### Calculated density of states near the Fermi level and Fermi velocity of crystals of two elements

Using VASP at the PBE+D3 level, the density of states near the Fermi level and Fermi velocity were obtained for 16 crystals of two elements. They are listed below.

```
crystal     structure  DOS within 0.2 eV of the Fermi level (states/eV per atom)  mean Fermi velocity (×10⁵ m/s)
LaS         rock salt                                                      0.558                             7.1
AgBi           P4/mmm                                                      0.391                            11.5
SbO2         fluorite                                                      0.507                             3.6
InTe        rock salt                                                      0.487                             9.5
LiPb        CsCl type                                                      0.343                            13.9
NaAs           P4/mmm                                                      0.293                            11.1
LaAg        CsCl type                                                      1.100                             4.5
Sr3Hg           Fm-3m                                                      0.856                             3.1
Sr3Cd           Fm-3m                                                      0.933                             2.9
NaPb           P4/mmm                                                      0.460                            10.6
BP          rock salt                                                      0.380                            10.9
In2Au    antifluorite                                                      0.347                            11.6
RbBi           P4/mmm                                                      0.410                             9.4
LaTe        rock salt                                                      0.701                             6.4
NaSb           P4/mmm                                                      0.307                            11.7
Al2Cu    antifluorite                                                      0.280                            11.5
```

The density of states near the Fermi level ranges from 0.280 states/eV per atom for Al2Cu to 1.100 states/eV per atom for LaAg. On the whole, the Fermi velocity is lower where the density of states near the Fermi level is higher. The tendency does not hold for LiPb and Al2Cu. Although LiPb has the higher density of states near the Fermi level of the two (0.343 states/eV per atom, 0.280 states/eV per atom), its Fermi velocity of 13.9 ×10⁵ m/s is higher than the 11.5 ×10⁵ m/s of Al2Cu.